Crystals of space group I-4m2 that contain selenium: minimum optical phonon frequency, band gap and formation energy

The table below gives the minimum optical phonon frequency, band gap and formation energy of 7 crystals of space group I-4m2 that contain selenium, as calculated with PBEsol in VASP.

| crystal | min. optical phonon at Γ (cm⁻¹) | band gap (eV) | formation energy (eV/atom) |
|---|---|---|---|
| In2AgAsSe2 | 30.63 | 0.0 | -0.302 |
| LaAlSe3 | 16.39 | 0.2 | -1.258 |
| Cd5Te3Se2 | 26.87 | 0.4 | -0.439 |
| BeCd2Te2Se | 40.71 | 0.9 | -0.389 |
| Zn2PbSeS2 | 38.46 | 1.0 | -0.527 |
| Mg5Te3Se2 | 38.55 | 2.0 | -0.963 |
| Be4CdSe5 | 48.36 | 2.2 | -0.710 |

Taken as a whole, the table shows a larger band gap for crystals whose minimum optical phonon frequency is higher. An exception is found in In2AgAsSe2 and LaAlSe3. The minimum optical phonon frequency of In2AgAsSe2 is higher (30.63 cm⁻¹ against 16.39 cm⁻¹), but its band gap, at 0.0 eV, is smaller than that of LaAlSe3, at 0.2 eV. Although the minimum optical phonon frequency of Zn2PbSeS2 (38.46 cm⁻¹) is close to that of Mg5Te3Se2 (38.55 cm⁻¹), their band gaps differ markedly: 1.0 eV against 2.0 eV. Of the crystals in the table, Be4CdSe5 has the highest minimum optical phonon frequency, at 48.36 cm⁻¹, and LaAlSe3 the lowest, at 16.39 cm⁻¹. It is common for PBEsol to give band gaps smaller than measured ones. Calculations of this kind do not show whether all of these crystals can be made, and some of them exist only on paper.